Each row gives mean nearest-neighbour distance and band gap for one of 10 crystals that contain arsenic. The values come from r2SCAN calculations in the unnamed plane-wave code.

| crystal | mean nearest-neighbour distance (Å) | band gap (eV) |
|---|---|---|
| Al3InAs2P2 (C2) | 2.4167 | 1.91 |
| La2AsClF2 (P4mm) | 2.6861 | 0.60 |
| BaAgAs (P6_3/mmc) | 2.9462 | 0.34 |
| Al3In3Sb2AsP3 (Aem2) | 2.5018 | 0.25 |
| Cd2AsCl (R3m) | 2.6094 | 0.00 |
| TaAsP (C2/m) | 2.4939 | 0.00 |
| Cu6PtAs (Fm-3m) | 2.6154 | 0.00 |
| AlAs (rock salt) | 2.6290 | 0.00 |
| AlInAs2 (P-6m2) | 2.5471 | 0.00 |
| Ga5InAs2N8 (P-42m) | 1.9983 | 0.00 |

No clear link between the mean nearest-neighbour distance and the band gap is seen here.